Computed band gaps of crystals that contain aluminium

The following values are calculated, not measured: band gaps for 12 crystals that contain aluminium, obtained with PBE in GPAW. These values refer to structures relaxed beforehand with rev-vdW-DF2. Unlike the other columns, the mean atomic mass is taken from the formula rather than from any calculation. Measured band gaps are generally larger than those obtained with PBE.

```
crystal           mean atomic mass (u)  band gap (eV)
AlBN2 (Pmma)                     16.45          2.409
AlAuH4 (Cmmm)                    38.00          0.000
Al2PN (P-6m2)                    24.74          0.408
Al2Ge2O5 (P-3m1)                 31.02          0.000
AlB3P4 (Pmm2)                    22.91          0.801
AlN (P6_3/mmc)                   20.49          1.881
AlB7N8 (Amm2)                    13.42          3.003
YAl3B2N6 (Cm)                    22.96          0.994
AlPN2 (Pmma)                     21.49          0.000
Al3GaB2N6 (Cm)                   21.36          2.101
AlB3N4 (Pmm2)                    14.43          2.638
AlBN2 (P-3m1)                    16.45          1.977
```

Averaged over the 7 crystals that contain boron, the band gap is 1.989 eV. For the rest of the table the mean is 0.458 eV. As a rule, though not without exceptions, a larger band gap goes together with a lower mean atomic mass in this table. This does not hold for Al2PN and AlPN2. Although the band gap of Al2PN is larger (0.408 eV compared with 0.000 eV), its mean atomic mass is higher (24.74 u compared with 21.49 u).